Films with (001) faces and their density of states near the Fermi level and work function

The table below lists the density of states near the Fermi level and work function of 12 films with (001) faces, all calculated with PBEsol in CP2K. For the structures themselves we relied on a previous relaxation with PBE.

```
crystal       crystal structure                     film  DOS within 0.2 eV of the Fermi level (states/eV per atom)  work function (eV)
CuAu4(001)                 C2/m                    5.8 Å                                                      0.312                 5.3
NiB(001)                   Cmcm                    7.5 Å                                                      0.360                 5.3
Ru(001)                     fcc                    3.8 Å                                                      1.859                 5.0
NiSi(001)                 P2_13                   11.3 Å                                                      0.364                 4.9
TiSi(001)                  Pnma                    5.0 Å                                                      1.230                 4.4
Al2Cu(001)                 C2/m                   18.0 Å                                                      0.347                 4.4
YAs(001)              rock salt                   17.5 Å                                                      0.105                 4.3
TiTa2C3(001)               Immm                   18.8 Å                                                      0.318                 4.2
LuBi(001)                     –  12 Å, Bi at the surface                                                      0.152                 4.2
Ta(001)                       –  10 Å, Ta at the surface                                                      0.864                 3.9
Mo(001)                     bcc                    9.5 Å                                                      0.958                 3.9
Fe(001)                     bcc                    4.2 Å                                                      1.146                 3.5
```

We see no systematic link between the density of states near the Fermi level and the work function among these crystals. CuAu4(001) and TiTa2C3(001) have nearly the same density of states near the Fermi level, 0.312 states/eV per atom and 0.318 states/eV per atom, yet their work functions differ clearly: 5.3 eV against 4.2 eV.